Below are 15 point defects in crystals that contain titanium with their change in volume per atom, maximum gap near the Fermi level and distance to the site's neighbours. All values are calculated: PBE, run in VASP.

| crystal | crystal structure | defect | change in volume (%) | max. gap near the Fermi level (eV) | mean distance to neighbours (Å) |
|---|---|---|---|---|---|
| MgTiN2 | Pnma | S-doped, cell of 32 atoms | 3.713 | 0.71 | 2.341 |
| TiSiO4 | I-4 | Al-doped, cell of 24 atoms | 2.848 | 4.12 | 1.759 |
| TiO2 | Pbcn | 12.5% Nb | 1.943 | 2.53 | 2.005 |
| TiVO3 | R3c | Hf-doped, cell of 40 atoms | 1.525 | 0.33 | 2.092 |
| Ti2Pt2SiGe | R3m | Zr-doped, −0.8% biaxial strain in the (0001) plane, cell of 24 atoms | 0.888 | 0.83 | 2.856 |
| TiSiC2 | P3m1 | Nb-doped, cell of 32 atoms | 0.681 | 0.88 | 2.039 |
| Ba2ZrTiO6 | Fm-3m | Rb-doped, cell of 40 atoms | 0.087 | 2.34 | 2.968 |
| SrTiO3 | P4mm | Ca-doped, cell of 30 atoms | -0.171 | 1.91 | 2.796 |
| HfTiGe2O8 | I-4m2 | Al-doped, cell of 24 atoms | -0.251 | 2.74 | 1.778 |
| PbTiO3 | Cmm2 | 25% In, +1% biaxial strain in the (110) plane | -0.269 | 0.77 | 2.297 |
| Sr2TiSnO6 | I4/m | Ag-doped, cell of 40 atoms | -0.332 | 2.77 | 2.888 |
| Ba2SrTi3O9 | P3m1 | Fe-doped, cell of 30 atoms | -0.338 | 0.81 | 1.869 |
| BaSr2Ti3O9 | P-3m1 | 16.7% Ni | -1.763 | 0.97 | 1.933 |
| TiPtSi | half-Heusler | Ni-doped, cell of 24 atoms | -1.845 | 0.91 | 2.464 |
| ZrTiPb2O6 | Pmm2 | 25% Bi | -2.142 | 2.38 | 2.674 |

The distance to the site's neighbours is largest for Rb-doped Ba2ZrTiO6, with 2.968 Å, and smallest for Al-doped TiSiO4, with 1.759 Å. The change in volume per atom and the distance to the site's neighbours show no clear connection here. The change in volume per atom hardly differs between Ag-doped Sr2TiSnO6 (-0.332 %) and Fe-doped Ba2SrTi3O9 (-0.338 %). The distance to the site's neighbours does: 2.888 Å against 1.869 Å.